Crystals of space group P4/mmm, calculated maximum zone-centre phonon frequency without LO shift, formation energy and elastic constant C12

This entry records maximum zone-centre phonon frequency without LO shift, formation energy and elastic constant C12 for 9 crystals of space group P4/mmm. None of the values are measured: each comes from a SevenNet-l3i5 calculation in SevenNet.

\begin{tabular}{lrrr}
\hline
crystal & max. phonon at Γ, no LO shift (cm⁻¹) & formation energy (eV/atom) & C12 (GPa) \\
\hline
TiMoN2 & 408 & -0.952 & 291 \\
TiCrN2 & 445 & -1.090 & 171 \\
Ti4Co5Pt & 242 & -0.394 & 155 \\
Ni5GeAs & 276 & -0.269 & 116 \\
YScN2 & 506 & -1.752 & 90 \\
TiNiSi2 & 343 & -0.510 & 80 \\
TlBiSeO & 206 & -0.223 & 78 \\
La6ZnSiC2 & 391 & -0.256 & 35 \\
Mg2SnPF3 & 493 & -1.882 & 24 \\
\hline
\end{tabular}

No obvious pattern links the formation energy of these crystals to their elastic constant C12. The elastic constant C12 is highest for TiMoN2 (291 GPa) and lowest for Mg2SnPF3 (24 GPa).